## Calculated shear modulus, Poisson's ratio and bulk modulus of crystals that contain niobium

This table holds calculated shear modulus, Poisson's ratio and bulk modulus for 9 crystals that contain niobium. The method is PET-OMat-S, the program UPET.

| crystal | shear modulus (GPa) | Poisson's ratio | bulk modulus (GPa) |
|---|---|---|---|
| Nb6SiPb (Pm-3) | 55.0 | 0.3378 | 151 |
| NbP (rock salt) | 78.9 | 0.3121 | 184 |
| HfNbO4 (Pc) | 87.9 | 0.3097 | 202 |
| NbCr4N5 (Immm) | 113.3 | 0.2799 | 220 |
| Ta2Nb4CN2 (C2) | 102.3 | 0.3163 | 244 |
| NbWMo2 (Heusler) | 102.5 | 0.3162 | 245 |
| Hf3Nb3C2N4 (C2/m) | 139.5 | 0.2725 | 260 |
| Hf3Nb5N8 (Pmm2) | 156.8 | 0.2745 | 295 |
| Ta2NbWMo2C3N3 (Cm) | 163.4 | 0.2841 | 324 |

Shear modulus and bulk modulus tend to rise together, with a higher shear modulus mostly paired with a higher bulk modulus. Against this tendency, NbCr4N5 has a higher shear modulus than Ta2Nb4CN2 (113.3 GPa against 102.3 GPa) and yet a lower bulk modulus (220 GPa against 244 GPa). The mean shear modulus is 135.1 GPa among the 5 crystals that contain nitrogen and 81.1 GPa among the rest. At 163.4 GPa, the shear modulus of Ta2NbWMo2C3N3 is the highest in the table. At 55.0 GPa, that of Nb6SiPb is the lowest.

Whether each of these crystals can actually be made is not shown by such calculations, and some are known only on paper.